### Table of surface energy and electron affinity for films that contain gallium

Below are the surface energy and electron affinity of 10 films that contain gallium. All values were calculated with PBEsol using VASP.

| crystal | crystal structure | film | surface energy (J/m²) | electron affinity (eV) |
|---|---|---|---|---|
| AlGaIn2Sb4(11-20) | P3m1 | 8.9 Å | 0.4 | 3.9 |
| LiGaS2(100) | Pmn2_1 | 13.3 Å | 0.4 | 3.8 |
| AlGa2SbP2(11-20) | P3m1 | 8.0 Å | 0.6 | 4.2 |
| AlGaSbP(11-20) | R3m | 8.3 Å | 0.5 | 4.2 |
| AlGa2Bi3(100) | I-4m2 | 4.5 Å | 0.4 | 3.8 |
| GaInO3(001) | C2/m | 11.8 Å | 1.4 | 6.0 |
| AlGa2P2N(100) | Imm2 | 5.4 Å | 1.1 | 4.9 |
| Ga4InSb5(11-20) | R3m | 4.4 Å | 0.4 | 3.9 |
| Ga4InAs5(100) | I-4 | 4.6 Å | 1.0 | 4.3 |
| GaIn2Sb3(11-20) | P3m1 | 6.8 Å | 0.5 | 4.5 |

On the whole, the electron affinity follows the surface energy upward, although some crystals may not fit the trend. A case that breaks the pattern is AlGa2SbP2(11-20) next to GaIn2Sb3(11-20). Its surface energy is higher, 0.6 J/m² compared with 0.5 J/m², and still its electron affinity is smaller, 4.2 eV compared with 4.5 eV.